**Calculated elastic constant C33, volume per atom and longitudinal speed of sound of crystals of space group R-3m**

In this exercise we examine 8 crystals of space group R-3m. The table reports their elastic constant C33, volume per atom and longitudinal speed of sound, each calculated with PBE as implemented in the unnamed code.

| crystal | C33 (GPa) | volume per atom (Å³) | longitudinal speed of sound (km/s) |
|---|---|---|---|
| Al3In2N5 | 479.9 | 10.252 | 7.905 |
| SiGe3Sn2N8 | 446.0 | 11.034 | 7.589 |
| ZrGeN2 | 316.6 | 13.096 | 6.770 |
| Ge2B13 | 311.6 | 9.351 | 9.278 |
| NbSn3S8 | 87.4 | 24.203 | 3.916 |
| TiSn3S8 | 81.8 | 23.565 | 4.215 |
| Ga6As | 74.6 | 24.140 | 4.039 |
| TlPb | 51.5 | 31.512 | 2.037 |

The largest volume per atom in the table belongs to TlPb (31.512 Å³), the smallest to Ge2B13 (9.351 Å³). Without a single exception, the order of the crystals by volume per atom is the opposite of their order by longitudinal speed of sound. The mean volume per atom is 11.160 Å³ among the 3 crystals that contain germanium and 22.734 Å³ among the rest.